Table of elastic constant C11, formation energy, Poisson's ratio and lattice parameter a for crystals with the rock-salt structure

The table lists elastic constant C11, formation energy, Poisson's ratio and lattice parameter a for 14 crystals with the rock-salt structure, all calculated with LDA in Quantum ESPRESSO.

\begin{tabular}{lrrrr}
\hline
crystal & C11 (GPa) & formation energy (eV/atom) & Poisson's ratio & a (Å) \\
\hline
RbF & 83 & -2.858 & 0.312 & 5.46 \\
NaF & 135 & -2.922 & 0.249 & 4.52 \\
SnTe & 146 & -0.286 & 0.234 & 6.24 \\
PbSe & 150 & -0.530 & 0.273 & 6.04 \\
SnSe & 158 & -0.440 & 0.259 & 5.89 \\
MgS & 164 & -1.599 & 0.216 & 5.13 \\
SnS & 168 & -0.529 & 0.270 & 5.69 \\
YSe & 239 & -1.913 & 0.318 & 5.64 \\
ZnO & 289 & -1.581 & 0.338 & 4.22 \\
MgO & 327 & -3.081 & 0.187 & 4.16 \\
ScN & 467 & -2.339 & 0.193 & 4.43 \\
VC & 746 & -0.558 & 0.222 & 4.09 \\
NbC & 748 & -0.629 & 0.230 & 4.43 \\
TaC & 813 & -0.679 & 0.228 & 4.41 \\
\hline
\end{tabular}

The elastic constant C11 ranged from 83 GPa for RbF to 813 GPa for TaC. On the whole, a larger lattice parameter a went with a lower elastic constant C11 in this table. The comparison of SnS with NaF ran the other way. With 5.69 Å against 4.52 Å, SnS had the larger lattice parameter a, yet its elastic constant C11 of 168 GPa was higher than the 135 GPa of NaF. Going down the group in VC 746 GPa, NbC 748 GPa, TaC 813 GPa, the elastic constant C11 increased at every step. A mean elastic constant C11 of 769 GPa was found for the 3 crystals that contain carbon, and of 211 GPa for the others. With a lattice parameter a of 4.43 Å, ScN was close to TaC at 4.41 Å. In elastic constant C11, however, the two stood apart, at 467 GPa and 813 GPa.